# Crystals that contain sulfur: minimum direct gaps

Using VASP with LDA, minimum direct gaps were computed for 11 crystals that contain sulfur, and these values make up the table below. Structural relaxation was not part of these runs: it had been done before with PBE+D3(BJ). The mean atomic mass is not a calculated result: it follows directly from the formula.

```
crystal   structure  minimum direct gap (eV)  mean atomic mass (u)
Sn5Se8S2      P-3m1                     0.69                 85.96
Hf5Se8S2      P-3m1                     1.07                105.89
MoS2            R3m                     1.78                 53.36
BaBiS2F      P4/nmm                     0.84                 85.89
Bi2S3          R-3m                     0.41                102.83
W4Se7S         P3m1                     1.13                110.02
Mo2SeS3        P3m1                     1.35                 61.18
MoS2       P6_3/mmc                     1.71                 53.36
Al2SeS2       P-3m1                     0.28                 39.41
W4Se5S3          Cm                     1.23                102.20
ZnIn2S4      P6_3mc                     0.19                 60.47
```

At the top of the range stands MoS2 (R3m), with a minimum direct gap of 1.78 eV. At the bottom stands ZnIn2S4, with 0.19 eV. For this set, knowing minimum direct gap tells us little about mean atomic mass. The 3 crystals that contain molybdenum have a mean minimum direct gap of 1.61 eV. The others average 0.73 eV.